For 19 crystals that contain indium, the volume per atom, elastic constant C12, Debye temperature and elastic constant C11 given below were calculated with PET-MAD-S 1.6 in UPET.

```
crystal                volume per atom (Å³)  C12 (GPa)  elastic Debye temperature (K)  C11 (GPa)
SrIn2 (P6/mmm)                         31.6         19                            225      98.04
LiInTe2 (P3m1)                         32.8         21                            143      44.47
GaIn2As3 (I-4m2)                       26.5         24                            261     101.91
AlIn2As3 (I-4m2)                       26.4         28                            272     105.93
Al3In3Sb5As (P3m1)                     31.0         32                            234      83.13
Mg4AlIn3 (R-3m)                        21.8         35                            266      71.73
AlIn2SbAs2 (P3m1)                      28.5         37                            242      89.28
InBSb2 (P-4m2)                         25.6         38                            254      94.32
Ca2InAgSe4 (I-42m)                     31.6         38                            109      42.00
Ga2In2SbP3 (R3m)                       24.9         39                            286      99.58
LaScInN3 (I4mm)                        14.5         46                            442     274.01
CaLiInF6 (P-31c)                       13.2         47                            382      97.40
YInN2 (P4/nmm)                         13.7         56                            533     287.26
InAlN2 (P4/mmm)                        10.6         56                            701     454.82
InPtSn (half-Heusler)                  22.1         67                            195     121.06
InCu2Sb (P-6m2)                        18.7         85                            227     112.79
YIn2N3 (P-3m1)                         13.2        104                            498     322.32
AlInO3 (P6_3/mmc)                      10.9        156                            620     315.47
Ga2InN3 (P-3m1)                        10.4        157                            587     413.03
```

Among these crystals, the elastic constant C12 is highest for Ga2InN3 (157 GPa) and lowest for SrIn2 (19 GPa). Crystals with a higher elastic constant C12 tend to have a smaller volume per atom. Ca2InAgSe4 is an exception: its elastic constant C12 is higher than that of AlIn2As3 (38 GPa against 28 GPa), yet its volume per atom is larger (31.6 Å³ against 26.4 Å³). Of the crystals listed, 5 contain nitrogen. Their elastic constant C12 averages 84 GPa, that of the others 48 GPa.